# Computed work function and density of states near the Fermi level for a set of sheets that contain sulfur

The table lists the work function and density of states near the Fermi level of 7 sheets that contain sulfur. We calculate all values with rev-vdW-DF2 in CP2K. Before computing these values, we optimize the structures with PBE+D3(BJ).

| crystal | form | work function (eV) | DOS within 0.2 eV of the Fermi level (states/eV per atom) |
|---|---|---|---|
| HfTaSn2S8 | single layer | 6.0 | 0.14 |
| NbS2 | 2 layers | 6.2 | 0.86 |
| TaS2 | turned 180°, S over Ta | 6.1 | 0.75 |
| TaMoS4 | single layer | 6.2 | 0.46 |
| NbWMoS6 | single layer | 5.9 | 0.34 |
| NbWMo2S8 | 2 layers | 5.9 | 0.31 |
| TaNbPdS6 | 2 layers | 5.7 | 0.16 |

A higher density of states near the Fermi level mostly goes with a larger work function in this set. NbWMoS6 and HfTaSn2S8 illustrate a departure: the density of states near the Fermi level is 0.34 states/eV per atom for NbWMoS6 and 0.14 states/eV per atom for HfTaSn2S8, but the work function of NbWMoS6 (5.9 eV) is smaller than that of HfTaSn2S8 (6.0 eV). The 4 crystals that contain niobium have a mean work function of 5.9 eV, and the remaining ones a mean work function of 6.1 eV.